# Table of minimum direct gap and mean nearest-neighbour distance for crystals that contain silicon

The table below lists minimum direct gap and mean nearest-neighbour distance for 13 crystals that contain silicon, all calculated with optB88-vdW in SIESTA.

| crystal | structure | minimum direct gap (eV) | mean nearest-neighbour distance (Å) |
|---|---|---|---|
| Si3Sn | P-4m2 | 0.559 | 2.476 |
| SiO2 | Pccn | 5.467 | 1.629 |
| SiSe2 | Ibam | 1.798 | 2.337 |
| HfSiC2 | P3m1 | 1.291 | 1.974 |
| ZnSiN2 | Pna2_1 | 3.835 | 1.831 |
| Ca2SiGeN4 | I-4 | 3.565 | 1.957 |
| Sr2SiGeN4 | I-4 | 3.406 | 2.009 |
| SiPbP2 | P3m1 | 0.567 | 2.394 |
| TiSiO4 | Cmmm | 1.062 | 1.844 |
| SnSiO4 | P-3m1 | 0.991 | 1.758 |
| Li2BeSiO4 | Pc | 6.276 | 1.731 |
| SiO2 | P6_222 | 5.845 | 1.632 |
| SiSn | zinc blende | 0.155 | 2.647 |

Of the crystals listed, SiSn has the largest mean nearest-neighbour distance, 2.647 Å, and SiO2 (Pccn) the smallest, 1.629 Å. The minimum direct gap and the mean nearest-neighbour distance mostly move in opposite directions in this table. Sr2SiGeN4 runs against this tendency: its minimum direct gap of 3.406 eV is larger than that of SnSiO4 (0.991 eV), yet its mean nearest-neighbour distance, 2.009 Å, is larger than the 1.758 Å of SnSiO4. In the comparison of SiSe2 with TiSiO4, too, the tendency does not hold. With 1.798 eV, SiSe2 has the larger minimum direct gap of the two (TiSiO4: 1.062 eV), yet its mean nearest-neighbour distance of 2.337 Å is larger than the 1.844 Å found for TiSiO4. Calculations of this kind do not show whether all of these crystals can be made, and some exist only on paper.